**Density of states near the Fermi level and work function across films with (111) faces**

The table collects r2SCAN+D3(BJ) results from VASP for the density of states near the Fermi level and work function of 6 films with (111) faces. The structures come from a prior relaxation with PBE.

| crystal | crystal structure | film | DOS within 0.2 eV of the Fermi level (states/eV per atom) | work function (eV) |
|---|---|---|---|---|
| LuH2(111) | fluorite | 8.7 Å | 0.1 | 2.933 |
| Lu5H8Br2(111) | – | 14 Å, Br at the surface | 0.1 | 3.768 |
| Lu5H8I2(111) | – | 14 Å, I at the surface | 0.1 | 3.504 |
| Cu(111) | fcc | 16.8 Å | 0.3 | 4.771 |
| Lu5H8N2(111) | – | 14 Å, N at the surface | 0.6 | 6.465 |
| CeSn3(111) | Cu3Au type | 10.9 Å | 1.5 | 3.814 |

The largest work function belongs to Lu5H8N2(111), with 6.465 eV. At the other end, the work function of LuH2(111) is smallest, with 2.933 eV. The work function mostly increases along with the density of states near the Fermi level: a higher density of states near the Fermi level usually comes with a larger work function. CeSn3(111) departs from this trend: its density of states near the Fermi level is higher than that of Cu(111) (1.5 states/eV per atom against 0.3 states/eV per atom), yet its work function is smaller (3.814 eV against 4.771 eV).